### The maximum zone-centre phonon frequency without LO shift, transverse speed of sound, elastic constant C44 and volume per atom of crystals that contain oxygen

Using MACE 0.3.16 with MACE-MPA-0, the maximum zone-centre phonon frequency without LO shift, transverse speed of sound, elastic constant C44 and volume per atom were calculated for 9 crystals that contain oxygen, and the results are gathered in the table.

| crystal | structure | max. phonon at Γ, no LO shift (cm⁻¹) | transverse speed of sound (km/s) | C44 (GPa) | volume per atom (Å³) |
|---|---|---|---|---|---|
| Sr3ZnO | Pm-3m | 188.32 | 2.367 | 28.07 | 27.89 |
| CaZrSeO2 | P4/mmm | 423.08 | 3.386 | 25.19 | 19.10 |
| Mg2ZnCdO4 | P4mm | 531.39 | 2.967 | 57.98 | 11.10 |
| SrCaPt3O8 | R3m | 559.72 | 2.206 | 26.28 | 14.12 |
| Ba2TaOsO6 | P4/mmm | 587.15 | 2.753 | 73.42 | 13.92 |
| Ba2HfNbO6 | P4/mmm | 627.08 | 3.336 | 67.99 | 14.63 |
| Cs2TaNbO6 | Fm-3m | 734.88 | 3.816 | 105.26 | 14.44 |
| BaSrTi2O6 | Fm-3m | 758.75 | 4.439 | 117.28 | 12.70 |
| SrCaHf2O6 | P4/mmm | 824.81 | 3.596 | 66.04 | 14.00 |

The maximum zone-centre phonon frequency without LO shift spans from 188.32 cm⁻¹ for Sr3ZnO up to 824.81 cm⁻¹ for SrCaHf2O6. Looking down the table, the crystals with a higher elastic constant C44 mostly show a higher maximum zone-centre phonon frequency without LO shift as well. Ba2TaOsO6 does not fit this tendency: its elastic constant C44 is higher than that of SrCaHf2O6 (73.42 GPa against 66.04 GPa), yet its maximum zone-centre phonon frequency without LO shift is lower (587.15 cm⁻¹ against 824.81 cm⁻¹).